### Calculated values of lattice parameter a, band gap on the k-point mesh and formation energy for crystals of space group R-3m that contain fluorine

I ran PBE+U calculations in VASP 6.6.1 for 9 crystals of space group R-3m that contain fluorine, and the table gives the lattice parameter a, band gap on the k-point mesh and formation energy that came out of them. Zero stands for any gap under 0.1 eV. I should add that such calculations leave open whether each of these crystals can be made. Some of them exist only on paper.

```
crystal,a (Å),gap on the k-point mesh (eV),formation energy (eV/atom)
Rb4CaNi3F12,6.11,5.75,-2.926
MnCu5F8,6.27,0.00,-1.637
K4MnZn3F12,5.97,3.11,-2.857
Cs4BaNi3F12,6.45,5.66,-2.904
Cs2KVF6,6.51,2.62,-3.199
Rb2Ni3PbF12,7.41,1.17,-2.494
Na3Li2CoF8,6.20,1.89,-2.804
Nb4Co3O12F2,7.33,1.85,-2.419
Cs2MnNi3F12,7.33,0.71,-2.605
```

The formation energy ranges from -3.199 eV/atom for Cs2KVF6 to -1.637 eV/atom for MnCu5F8. As a tendency, the band gap on the k-point mesh falls as the formation energy rises in this table.

Cs4BaNi3F12 and Cs2KVF6 go against this: with -2.904 eV/atom against -3.199 eV/atom, Cs4BaNi3F12 has the higher formation energy, while its band gap on the k-point mesh (5.66 eV) is larger than that of Cs2KVF6 (2.62 eV). Compare K4MnZn3F12 with Cs4BaNi3F12. With -2.857 eV/atom and -2.904 eV/atom, the two are almost alike in formation energy, yet the band gap on the k-point mesh is 3.11 eV for K4MnZn3F12 and 5.66 eV for Cs4BaNi3F12. The mean formation energy is -2.366 eV/atom for the 3 crystals that contain manganese and -2.791 eV/atom for all other crystals here.